Mean nearest-neighbour distance and band gap of crystals of space group Pm-3m that contain fluorine

Calculations with PBEsol in VASP give the mean nearest-neighbour distance and band gap shown here. The set holds 10 crystals of space group Pm-3m that contain fluorine. One column is different. The mean atomic mass comes from the formula, not from the calculations. Band gaps calculated with PBEsol are usually smaller than measured ones.

```
crystal	mean nearest-neighbour distance (Å)	band gap (eV)	mean atomic mass (u)
Rb4Cl3F	3.196	4.5	58
Rb3TeF	2.963	2.2	81
Cs3LiF4	2.884	4.3	60
K3LiF4	2.571	5.7	25
NaAg3F4	2.426	0.0	53
Na3LiF4	2.258	6.5	19
Ca3MgF8	2.245	6.4	25
MgCd3F8	2.231	3.3	43
Li4ClF3	2.190	7.4	15
CaMg3F8	2.177	6.2	22
```

There is a tendency here. Crystals with a larger mean nearest-neighbour distance mostly show a higher mean atomic mass too. One exception is Na3LiF4 compared with MgCd3F8. The mean nearest-neighbour distance of Na3LiF4 is larger (2.258 Å against 2.231 Å). Its mean atomic mass, 19 u, is still lower than the 43 u of MgCd3F8. At the top of the range is Rb4Cl3F, with the largest mean nearest-neighbour distance: 3.196 Å. At the bottom is CaMg3F8, with 2.177 Å.